Crystals that contain aluminium: formation energy and volume per atom

Listed below are 14 crystals that contain aluminium with their formation energy and volume per atom, as computed with r2SCAN in VASP. The column of mean atomic mass depends only on the formula of each crystal, not on the calculations.

| crystal | formation energy (eV/atom) | mean atomic mass (u) | volume per atom (Å³) |
|---|---|---|---|
| Al3Au (I4/mmm) | -0.10 | 69.5 | 16.135 |
| Al6Cu5Ag (Pmmm) | -0.13 | 49.0 | 13.651 |
| Ti2AlW (P4_2/mmc) | -0.15 | 76.6 | 15.978 |
| TiAl6Co (P-6m2) | -0.16 | 33.6 | 15.569 |
| AlIrMo6 (Pm-3) | -0.18 | 99.4 | 15.293 |
| TaAl6W (P4/mmm) | -0.26 | 65.8 | 15.244 |
| TiAl4Mo (Amm2) | -0.34 | 42.0 | 15.267 |
| AlCuIr (C2/m) | -0.42 | 94.2 | 13.204 |
| CaScAl4 (Pmma) | -0.42 | 32.2 | 19.463 |
| AlGa4SbAs4 (Cm) | -0.43 | 72.7 | 23.911 |
| HfAlCo2 (P4/mmm) | -0.50 | 80.8 | 13.562 |
| TiAlAu (P6_3/mmc) | -0.55 | 90.6 | 16.214 |
| Al2GaInN4 (Cm) | -0.97 | 36.8 | 11.874 |
| Hf3AlN2 (Immm) | -0.99 | 98.4 | 14.749 |

The values show no systematic dependence of the volume per atom on the formation energy. The volume per atom is largest for AlGa4SbAs4, at 23.911 Å³, and smallest for Al2GaInN4, at 11.874 Å³.